Given below: distance to the site's neighbours and maximum gap near the Fermi level of 9 zinc-doped crystals. All values were calculated with rVV10, using the unnamed plane-wave code.

```
crystal    crystal structure                      defect  mean distance to neighbours (Å)  max. gap near the Fermi level (eV)
BN                  P6_3/mmc  Zn-doped, cell of 48 atoms                           1.8914                                 3.2
HgCN2                 P2_1/c  Zn-doped, cell of 32 atoms                           2.0053                                 1.7
LiAlO2              P4_12_12  Zn-doped, cell of 32 atoms                           2.1375                                 3.7
GeS2                P4_2/nmc  Zn-doped, cell of 24 atoms                           2.3272                                 0.8
GeSe                    Pnma  Zn-doped, cell of 32 atoms                           2.4247                                 0.9
Ga3InTeS3               P3m1  Zn-doped, cell of 32 atoms                           2.4376                                 0.4
Ga4Te3S                   Cm  Zn-doped, cell of 32 atoms                           2.6073                                 0.4
Sc2Ge2Te5              P-3m1  Zn-doped, cell of 36 atoms                           3.3059                                 0.6
GeBi2Te4                R-3m  Zn-doped, cell of 28 atoms                           3.3400                                 0.7
```

In most cases, the crystal with the larger maximum gap near the Fermi level has the smaller distance to the site's neighbours. An exception: the maximum gap near the Fermi level of Zn-doped GeBi2Te4 is larger than that of Zn-doped Ga3InTeS3 (0.7 eV against 0.4 eV), but its distance to the site's neighbours is larger (3.3400 Å against 2.4376 Å).